Band gap, mean nearest-neighbour distance and lattice parameter c calculated for crystals of space group P31m

The table below lists the band gap, mean nearest-neighbour distance and lattice parameter c of 9 crystals of space group P31m. All values were calculated with PBE+D3(BJ) in CP2K.

```
crystal        band gap (eV)  mean nearest-neighbour distance (Å)  c (Å)
Cd3Te2Se                0.42                               2.7298   7.42
Cd3Te2S                 0.34                               2.6631   7.32
Hg6Te3SeS2              0.00                               2.6602   7.33
Al3Ga3Sb3As2P           0.23                               2.4793   6.84
Al3Ga3Sb3AsP2           0.24                               2.4658   6.80
Si5PbC6                 2.19                               1.9098   5.21
Si5SnC6                 2.51                               1.9020   5.17
Si5GeC6                 2.42                               1.8869   5.09
Al2GaB3P3N3             1.16                               1.7709   5.32
```

At the top end, the mean nearest-neighbour distance of Cd3Te2Se was 2.7298 Å. At the bottom end was Al2GaB3P3N3, with a mean nearest-neighbour distance of 1.7709 Å. I found that a larger lattice parameter c usually went together with a larger mean nearest-neighbour distance. Al2GaB3P3N3 and Si5SnC6 went against this. With 5.32 Å, Al2GaB3P3N3 had a larger lattice parameter c than Si5SnC6, which had 5.17 Å. Even so, the mean nearest-neighbour distance of Al2GaB3P3N3, 1.7709 Å, was smaller than that of Si5SnC6, 1.9020 Å. In the series Si5GeC6 1.8869 Å, Si5SnC6 1.9020 Å, Si5PbC6 1.9098 Å, only one element changed, moving down a group of the periodic table, and the mean nearest-neighbour distance increased at every step. Band gaps calculated with PBE+D3(BJ) are usually smaller than measured ones.